The table below gives the lattice parameter a and minimum direct gap for 13 crystals of space group P3m1 that contain selenium. All numbers come from PBEsol calculations run in ABINIT.

| crystal | a (Å) | minimum direct gap (eV) |
|---|---|---|
| HgPbSe2 | 4.3445 | 0.561 |
| MgZn3Se2S2 | 3.9358 | 1.558 |
| MgZnSe2 | 4.0835 | 1.574 |
| Zn3HgSe2S2 | 3.9707 | 0.694 |
| Mg2ZnCdSe4 | 4.1706 | 1.197 |
| Cd5SnSe4S2 | 4.2415 | 0.638 |
| Mg2TeSe | 4.3890 | 1.714 |
| Pb2TeSe | 5.2867 | 0.853 |
| ZnPbSe2 | 4.0530 | 1.321 |
| MgCdSeS | 4.1710 | 1.608 |
| MgCd5Se4S2 | 4.2298 | 0.755 |
| ZnCd5Se6 | 4.2450 | 0.489 |
| Zn2TeSe | 4.1345 | 0.460 |

The table spans values of the lattice parameter a from 3.9358 Å to 5.2867 Å. The top value is found for Pb2TeSe. The bottom value is found for MgZn3Se2S2. The minimum direct gap does not show a clear connection to the lattice parameter a here. A mean lattice parameter a of 4.6034 Å is found for the 3 crystals that contain tellurium. The remaining crystals give a mean of 4.1445 Å.

The calculations say nothing about whether a crystal can be made. Some of the crystals in this list are only on paper.